This table holds calculated density and mean nearest-neighbour distance for 11 crystals of two elements. I ran the calculations in VASP 6.6.1 at the rev-vdW-DF2 level. The mean atomic mass is listed for reference and follows from the formula alone.

| crystal | density (g/cm³) | mean nearest-neighbour distance (Å) | mean atomic mass (u) |
|---|---|---|---|
| PbTe (P6_3mc) | 7.5 | 3.028 | 167.4 |
| PbS (NiAs type) | 7.4 | 2.998 | 119.6 |
| Y2Se3 (Pnma) | 5.7 | 2.890 | 82.9 |
| PdSn4 (Ccce) | 7.9 | 2.805 | 116.3 |
| GeI4 (P-43m) | 4.5 | 2.547 | 116.0 |
| TeCl4 (I4_1/amd) | 3.0 | 2.478 | 53.9 |
| MoP (WC type) | 7.3 | 2.456 | 63.5 |
| SiGe (zinc blende) | 3.8 | 2.425 | 50.4 |
| ZnS (zinc blende) | 4.1 | 2.343 | 48.7 |
| BeCo (CsCl type) | 6.6 | 2.234 | 34.0 |
| FeS2 (Pnnm) | 4.9 | 2.219 | 40.0 |

In most pairs of crystals, the one with the higher mean atomic mass also has the larger mean nearest-neighbour distance. The tendency does not hold for PdSn4 and Y2Se3. The mean atomic mass of PdSn4 is higher (116.3 u against 82.9 u), but its mean nearest-neighbour distance (2.805 Å) is smaller than that of Y2Se3 (2.890 Å). Of the crystals listed, PbTe has the largest mean nearest-neighbour distance (3.028 Å) and FeS2 the smallest mean nearest-neighbour distance (2.219 Å).